# Table of mean nearest-neighbour distance, density of states near the Fermi level and work function for films that contain silicon

Here we report calculated mean nearest-neighbour distance, density of states near the Fermi level and work function for 9 films that contain silicon. All values come from WC calculations run in SIESTA 5.4.2.

| crystal | crystal structure | film | mean nearest-neighbour distance (Å) | DOS within 0.2 eV of the Fermi level (states/eV per atom) | work function (eV) |
|---|---|---|---|---|---|
| Si3Sn3Se2O10(010) | – | 10 Å, Se at the surface | 1.911 | 0.166 | 5.36 |
| Si2GeC(11-20) | P3m1 | 3.4 Å | 1.940 | 0.131 | 4.46 |
| Si3C(11-20) | R3m | 4.9 Å | 1.998 | 0.376 | 4.95 |
| CoNiSi2(010) | Pmn2_1 | 15.4 Å | 2.270 | 0.579 | 4.82 |
| TiPdSi2(010) | P2_1/m | 7.0 Å | 2.427 | 0.601 | 4.40 |
| PdSi(001) | Pnma | 9.3 Å | 2.429 | 0.459 | 4.65 |
| PdPtSiGe(100) | Pmn2_1 | 3.6 Å | 2.438 | 0.561 | 4.84 |
| Nb3Si3GeAs2(100) | – | 10 Å, Ge at the surface | 2.577 | 0.536 | 4.33 |
| TiSi(100) | Cmmm | 7.3 Å | 2.623 | 0.710 | 3.69 |

- TiSi(100) has the largest mean nearest-neighbour distance in the table, at 2.623 Å, and Si3Sn3Se2O10(010) has the smallest mean nearest-neighbour distance, at 1.911 Å.
- Broadly, where the density of states near the Fermi level is higher, the mean nearest-neighbour distance is larger too.
- TiPdSi2(010) and Nb3Si3GeAs2(100) run against this pattern. TiPdSi2(010) has the higher density of states near the Fermi level (0.601 states/eV per atom vs. 0.536 states/eV per atom), and still its mean nearest-neighbour distance, 2.427 Å, is smaller than the 2.577 Å found for Nb3Si3GeAs2(100).